Lattice parameter b, lattice parameter c, density of states near the Fermi level and volume per atom of crystals of space group Imma that contain manganese

I ran PBE calculations in GPAW 26.7.0 for 9 crystals of space group Imma that contain manganese, and the table collects their lattice parameter b, lattice parameter c, density of states near the Fermi level and volume per atom. PBE usually gives volumes slightly larger than measured, and so densities slightly too low.

```
crystal  b (Å)  c (Å)  DOS within 0.2 eV of the Fermi level (states/eV per atom)  volume per atom (Å³)
LaMnCu    5.48  7.720                                                       1.26                19.209
LaMnFe    5.42  7.502                                                       1.13                17.663
ZrTaMn    5.55  7.172                                                       0.77                17.349
LaMnCo    5.43  7.141                                                       0.88                17.383
ZrNbMn    5.51  7.117                                                       0.86                17.248
ZrVMn     5.18  7.073                                                       0.83                15.432
HfVMn     5.14  7.056                                                       0.66                15.204
NbVMn     5.01  6.859                                                       1.00                14.270
TiVMn     5.00  6.816                                                       0.61                13.772
```

I see a general tendency for a larger volume per atom to go with a larger lattice parameter c. One case against the trend: for LaMnCo the volume per atom is 17.383 Å³ and the lattice parameter c is 7.141 Å, for ZrTaMn the volume per atom is 17.349 Å³ and the lattice parameter c is 7.172 Å. The larger volume per atom here comes with the smaller lattice parameter c. The largest lattice parameter c in the table belongs to LaMnCu (7.720 Å), the smallest to TiVMn (6.816 Å). Down the group there is no simple trend in lattice parameter c: TiVMn 6.816 Å, ZrVMn 7.073 Å, HfVMn 7.056 Å.